# Maximum gap near the Fermi level, maximum shift of a host atom, outward shift of the neighbours and defect formation energy of point defects in crystals that contain tungsten: calculated values

Listed below are 11 point defects in crystals that contain tungsten with their maximum gap near the Fermi level, maximum shift of a host atom, outward shift of the neighbours and defect formation energy. These are calculated values, obtained with rev-vdW-DF2 in VASP.

| crystal | crystal structure | defect | max. gap near the Fermi level (eV) | max. shift of a host atom (Å) | mean outward shift of neighbours (Å) | defect formation energy (eV) |
|---|---|---|---|---|---|---|
| W2TeSe3 | P3m1 | Se vacancy (site 3 of 6), cell of 35 atoms | 0.2 | 0.08 | -0.1 | 3.3 |
| WMoTe2S2 | P-6m2 | Te-on-S antisite, cell of 24 atoms | 0.2 | 0.09 | 0.1 | 1.2 |
| WSeS | P-6m2 | W-on-S antisite, cell of 24 atoms | 0.2 | 0.09 | -0.1 | 6.4 |
| WMo3Te3Se5 | P3m1 | Se vacancy (site 2 of 5), cell of 35 atoms | 0.3 | 0.16 | -0.1 | 3.2 |
| WMoTeSe3 | P3m1 | Mo-on-W antisite (next to 3 Se and 3 Te), cell of 36 atoms | 0.3 | 0.01 | 0.0 | -0.5 |
| W2Mo2Te5Se3 | P3m1 | Se vacancy (site 3 of 3), cell of 35 atoms | 0.3 | 0.15 | -0.1 | 3.5 |
| W2Te2SeS | P3m1 | S-on-Se antisite, cell of 24 atoms | 0.4 | 0.03 | 0.0 | -0.5 |
| WMoTe3Se | P3m1 | Mo-on-W antisite, cell of 24 atoms | 0.6 | 0.01 | 0.0 | -0.5 |
| WTeSe | P-6m2 | Te-on-Se antisite, −0.5% biaxial strain in the (0001) plane, cell of 24 atoms | 0.7 | 0.05 | 0.0 | 0.7 |
| WMoSe3S | P3m1 | Mo-on-W antisite, cell of 24 atoms | 0.8 | 0.01 | 0.0 | -0.4 |
| WMoSe4 | P-6m2 | W-on-Mo antisite, cell of 24 atoms | 0.9 | 0.01 | 0.0 | 0.4 |

Averaged over the 8 crystals that contain tellurium, the maximum gap near the Fermi level is 0.4 eV. For the remaining crystals it is 0.6 eV. Crystals with a larger maximum gap near the Fermi level tend, on the whole, to have a smaller maximum shift of a host atom. For the Te-on-Se antisite in WTeSe and the Mo-on-W antisite in WMoTeSe3 the tendency is reversed. The maximum gap near the Fermi level is 0.7 eV for the Te-on-Se antisite in WTeSe and 0.3 eV for the Mo-on-W antisite in WMoTeSe3, while the maximum shift of a host atom is 0.05 Å and 0.01 Å, so that the maximum shift of a host atom of the Te-on-Se antisite in WTeSe is larger despite its larger maximum gap near the Fermi level.

All defects considered here are neutral. Their energies are given for atoms exchanged with the pure elements.